## Crystals that contain scandium: refractive index at 193 nm, mean nearest-neighbour distance and band gap

Each row is one of 10 crystals that contain scandium, and the columns give its refractive index at 193 nm, mean nearest-neighbour distance and band gap as calculated with r2SCAN using VASP.

| crystal | refractive index at 193 nm | mean nearest-neighbour distance (Å) | band gap (eV) |
|---|---|---|---|
| Lu3ScSb4 (Pm-3m) | 1.4 | 3.016 | 0.0 |
| Sc2In2As3F3 (C2) | 1.4 | 2.311 | 0.5 |
| Sc2In2P3F3 (C2) | 1.4 | 2.265 | 0.7 |
| Sc2CuAgS4 (P222_1) | 1.9 | 2.402 | 1.4 |
| Sc2CuAgS4 (I-4) | 2.0 | 2.385 | 1.5 |
| Sc2In2N3F3 (C2) | 1.8 | 2.090 | 2.1 |
| ScTaSn2O6 (Fm-3m) | 2.0 | 2.168 | 2.2 |
| LuScC3N6 (Cm) | 2.0 | 1.408 | 2.3 |
| LaScAl2O6 (P-3m1) | 2.2 | 1.931 | 4.0 |
| La2ScAlO6 (R-3) | 2.5 | 2.031 | 4.9 |

Take the 3 crystals that contain oxygen. Their mean refractive index at 193 nm is 2.2, against 1.7 for the others. Where the band gap is larger, the refractive index at 193 nm is usually higher too. An exception is Sc2In2N3F3: its band gap is larger than that of Sc2CuAgS4 (P222_1) (2.1 eV against 1.4 eV), yet its refractive index at 193 nm is lower (1.8 against 1.9).